Table of minimum direct gap and effective electron mass for crystals of four elements

We calculated the minimum direct gap and effective electron mass of 9 crystals of four elements. The method was TPSS, and the program was VASP. Before these calculations, all structures had been relaxed with r2SCAN. Note one point about the mean atomic mass. It is taken from the formula, not calculated.

| crystal | structure | minimum direct gap (eV) | electron mass (mₑ) | mean atomic mass (u) |
|---|---|---|---|---|
| ScGe3H3O6 | R3m | 2.40 | 0.86 | 27.84 |
| Ca2NbBiO6 | I4/m | 2.11 | 0.64 | 47.80 |
| Ba2NbBiO6 | I4/m | 2.31 | 0.60 | 67.25 |
| TiPbBi2O6 | Pmm2 | 1.82 | 0.55 | 76.90 |
| RbKNb2O6 | P4/mmm | 1.62 | 0.39 | 40.64 |
| MgSiSb2O8 | Amm2 | 1.40 | 0.31 | 35.33 |
| BaSn2PbO6 | Pmm2 | 2.00 | 0.24 | 67.79 |
| MgZnCd2Te4 | Cm | 1.31 | 0.11 | 103.11 |
| Cd6Te4SeS | P3 | 0.61 | 0.08 | 107.99 |

Of all crystals here, ScGe3H3O6 has the largest minimum direct gap. Its value is 2.40 eV. The smallest minimum direct gap belongs to Cd6Te4SeS, with 0.61 eV. As a rule, the effective electron mass is larger where the minimum direct gap is larger. The rule does not always hold. Among the departures from this tendency is BaSn2PbO6. Its minimum direct gap of 2.00 eV exceeds the 1.62 eV of RbKNb2O6, whereas its effective electron mass (0.24 mₑ) is smaller than the 0.39 mₑ found for RbKNb2O6. Split the table in two. The 3 crystals that contain bismuth have a mean minimum direct gap of 2.08 eV. The remaining ones average 1.56 eV.